We ran HSE06 calculations in VASP for 12 crystals of 5 elements, and the table shows the resulting minimum direct gap and volume per atom.

| crystal | structure | minimum direct gap (eV) | volume per atom (Å³) |
|---|---|---|---|
| BaCaScNbO6 | R3 | 4.86 | 13.246 |
| Na2InH4IO4 | P4/nmm | 4.42 | 14.788 |
| CdAg2SiSe2S2 | C2 | 1.87 | 24.066 |
| Mg3ZnTeSe2S | Amm2 | 1.84 | 26.182 |
| MgCu2GeSe2S2 | C2 | 1.71 | 21.090 |
| Na2ZnSnSe3S | Cm | 1.69 | 25.530 |
| CuAgHgSiS4 | I-4 | 1.57 | 20.931 |
| CdCuAgSiSe4 | I-4 | 1.43 | 24.221 |
| CdCu2GeSe2S2 | C2 | 1.30 | 21.718 |
| Na2HgSnTe2S2 | Fmm2 | 0.97 | 32.480 |
| Ag2HgSiTeSe3 | Cm | 0.90 | 27.334 |
| Au2HgSiTe3S | Cm | 0.84 | 28.747 |

Among the crystals in the table, BaCaScNbO6 has the largest minimum direct gap at 4.86 eV, and Au2HgSiTe3S has the smallest at 0.84 eV. Looking at minimum direct gap and volume per atom side by side, most crystals with a larger minimum direct gap show a smaller volume per atom. One exception is Mg3ZnTeSe2S. Its minimum direct gap is larger than that of CdCu2GeSe2S2 (1.84 eV against 1.30 eV), yet its volume per atom is larger (26.182 Å³ against 21.718 Å³). The same happens with CdAg2SiSe2S2 and CuAgHgSiS4. Although CdAg2SiSe2S2 has a larger minimum direct gap than CuAgHgSiS4 (1.87 eV versus 1.57 eV), its volume per atom of 24.066 Å³ is larger than that of CuAgHgSiS4, which is 20.931 Å³. If you split the table, the 8 crystals that contain sulfur come to a mean minimum direct gap of 1.47 eV, compared with 2.90 eV for the rest.